Films that contain nitrogen, band gap, electron affinity and ionisation energy

Calculated values, LDA in CP2K 2026.2: band gap, electron affinity and ionisation energy for 8 films that contain nitrogen, one row per crystal. I used structures relaxed beforehand with PBE.

```
crystal            crystal structure    film  band gap (eV)  electron affinity (eV)  ionisation energy (eV)
ScAlN2(11-20)                   P3m1   8.3 Å            2.1                    2.41                     4.5
AlN(11-20)                  P6_3/mmc   8.3 Å            2.1                    2.89                     5.0
AlGaIn3As3N2(010)                 Cm   3.9 Å            1.7                    3.82                     5.5
Sc3GaN4(100)                  I4/mmm   6.7 Å            1.0                    3.33                     4.3
Sc2AlN3(10-10)                 P-3m1  10.8 Å            0.9                    3.40                     4.3
Al2GaInN4(11-20)                P3m1   4.9 Å            0.9                    4.66                     5.6
In5As4N(11-20)                   R3m   6.3 Å            0.4                    4.61                     5.0
CdGeN2(11-20)                    R3m   6.7 Å            0.4                    5.27                     5.6
```

The electron affinity of CdGeN2(11-20), 5.27 eV, is the largest electron affinity here, while that of ScAlN2(11-20), 2.41 eV, is the smallest electron affinity. The electron affinity and the band gap tend to move in opposite directions in this table, although a few rows break the pattern.

I note AlGaIn3As3N2(010) as an exception. Against Sc3GaN4(100), it has the larger electron affinity (3.82 eV against 3.33 eV), while its band gap is larger (1.7 eV against 1.0 eV). Averaged over the 3 crystals that contain scandium, the electron affinity is 3.05 eV. For the rest it is 4.25 eV.